Crystals of space group R3m: mean nearest-neighbour distance, effective hole mass, minimum optical phonon frequency and minimum direct gap from calculations

Let's start with the table. It holds the mean nearest-neighbour distance, effective hole mass, minimum optical phonon frequency and minimum direct gap of 7 crystals of space group R3m, all computed with r2SCAN in the unnamed code.

<table>
<tr><th>crystal</th><th>mean nearest-neighbour distance (Å)</th><th>hole mass (mₑ)</th><th>min. optical phonon at Γ (cm⁻¹)</th><th>minimum direct gap (eV)</th></tr>
<tr><td>ZnBiAsSe</td><td>2.55</td><td>0.31</td><td>30</td><td>0.562</td></tr>
<tr><td>GaIn6P7</td><td>2.51</td><td>0.18</td><td>32</td><td>0.854</td></tr>
<tr><td>Ga4In3P7</td><td>2.40</td><td>0.22</td><td>37</td><td>1.203</td></tr>
<tr><td>AlGa4As2P3</td><td>2.38</td><td>0.21</td><td>51</td><td>1.607</td></tr>
<tr><td>BaMgTi2O6</td><td>1.96</td><td>1.44</td><td>−170</td><td>3.020</td></tr>
<tr><td>Al7Sb3As4</td><td>2.51</td><td>0.30</td><td>35</td><td>0.977</td></tr>
<tr><td>Mg2ZnCd2Te5</td><td>2.76</td><td>0.32</td><td>22</td><td>1.566</td></tr>
</table>

The minimum optical phonon frequency spans from −170 cm⁻¹ for BaMgTi2O6 up to 51 cm⁻¹ for AlGa4As2P3. If you sort by effective hole mass, the minimum optical phonon frequency tends to drop as you go along. It is a tendency, not a strict rule. Not every pair fits. For Ga4In3P7 the effective hole mass is 0.22 mₑ and for GaIn6P7 it is 0.18 mₑ, so Ga4In3P7 is ahead there. Its minimum optical phonon frequency, however, is higher: 37 cm⁻¹ for Ga4In3P7, 32 cm⁻¹ for GaIn6P7. If a frequency in this table comes out below zero, read it as an imaginary frequency. It shows that the structure would not stay in this form.